## Crystals that contain sulfur: net spin moment per atom and band gap

Calculations with rSCAN in VASP 6.6.1 gave the net spin moment per atom and band gap of 11 crystals that contain sulfur, which are listed here. Structural relaxation preceded these calculations and was carried out with PBEsol. Unlike the other columns, the mean atomic mass follows directly from the formula.

| crystal | structure | net moment per atom (μB) | band gap (eV) | mean atomic mass (u) |
|---|---|---|---|---|
| Ca2Fe2S2OF2 | I4/mmm | 0.88 | 0.000 | 34.4 |
| Sr2Fe2S2OF2 | I4/mmm | 0.89 | 0.000 | 45.0 |
| AlFeBi2S6 | R3 | 0.50 | 0.362 | 69.3 |
| Y2Co2S3O3 | P-4m2 | 0.20 | 0.000 | 44.0 |
| Na2FeSnS4 | I-42m | 0.00 | 0.408 | 43.6 |
| Ho2SO2 | P-3m1 | 1.60 | 1.845 | 78.8 |
| FeAg2SnS4 | Fmm2 | 0.00 | 0.325 | 64.8 |
| TiNb2VS8 | Cm | 0.16 | 0.000 | 45.1 |
| FeCu2SnS4 | Fmm2 | 0.00 | 0.237 | 53.7 |
| Sr2CdMoS6 | I4/m | 0.02 | 0.000 | 57.6 |
| VSnS4 | Cmmm | 0.18 | 0.000 | 49.6 |

Crystals that contain oxygen, 4 in number, average a net spin moment per atom of 0.89 μB. The rest average 0.12 μB. Sorting by the band gap does not bring the net spin moment per atom into any recognizable order.